## Crystals that contain sulfur: isotopically pure lattice thermal conductivity at 300 K and elastic constant C33

The table below gives the calculated isotopically pure lattice thermal conductivity at 300 K and elastic constant C33 of 12 crystals that contain sulfur, obtained with PBEsol in VASP.

```json
[
  {"crystal": "MgZnS2", "structure": "P-4m2", "lattice thermal conductivity at 300 K, single isotopes (W/(m K))": 17, "C33 (GPa)": 90.5},
  {"crystal": "ZnBeS2", "structure": "P6_3mc", "lattice thermal conductivity at 300 K, single isotopes (W/(m K))": 30, "C33 (GPa)": 188.1},
  {"crystal": "Zn2BeS3", "structure": "R3m", "lattice thermal conductivity at 300 K, single isotopes (W/(m K))": 23, "C33 (GPa)": 172.0},
  {"crystal": "ScBS3", "structure": "R-3c", "lattice thermal conductivity at 300 K, single isotopes (W/(m K))": 4, "C33 (GPa)": 84.8},
  {"crystal": "Ca2MgS3", "structure": "P-3m1", "lattice thermal conductivity at 300 K, single isotopes (W/(m K))": 11, "C33 (GPa)": 118.7},
  {"crystal": "PtS", "structure": "P4_2/mmc", "lattice thermal conductivity at 300 K, single isotopes (W/(m K))": 58, "C33 (GPa)": 326.7},
  {"crystal": "Zn2GaCuS4", "structure": "I-42m", "lattice thermal conductivity at 300 K, single isotopes (W/(m K))": 20, "C33 (GPa)": 113.1},
  {"crystal": "BPS4", "structure": "I-4", "lattice thermal conductivity at 300 K, single isotopes (W/(m K))": 17, "C33 (GPa)": 68.2},
  {"crystal": "KLaS2", "structure": "R-3m", "lattice thermal conductivity at 300 K, single isotopes (W/(m K))": 4, "C33 (GPa)": 56.4},
  {"crystal": "LiGeBS4", "structure": "I-4", "lattice thermal conductivity at 300 K, single isotopes (W/(m K))": 8, "C33 (GPa)": 62.1},
  {"crystal": "Cd2SeS", "structure": "P-4m2", "lattice thermal conductivity at 300 K, single isotopes (W/(m K))": 9, "C33 (GPa)": 69.1},
  {"crystal": "KYS2", "structure": "R-3m", "lattice thermal conductivity at 300 K, single isotopes (W/(m K))": 5, "C33 (GPa)": 77.1}
]
```

PtS has the highest elastic constant C33 in the table (326.7 GPa), and KLaS2 the lowest elastic constant C33 (56.4 GPa). In most cases a crystal with a higher elastic constant C33 also has a higher isotopically pure lattice thermal conductivity at 300 K. Not every pair fits. ScBS3 has an elastic constant C33 of 84.8 GPa and BPS4 one of 68.2 GPa, yet the isotopically pure lattice thermal conductivity at 300 K of ScBS3 (4 W/(m K)) is lower than that of BPS4 (17 W/(m K)).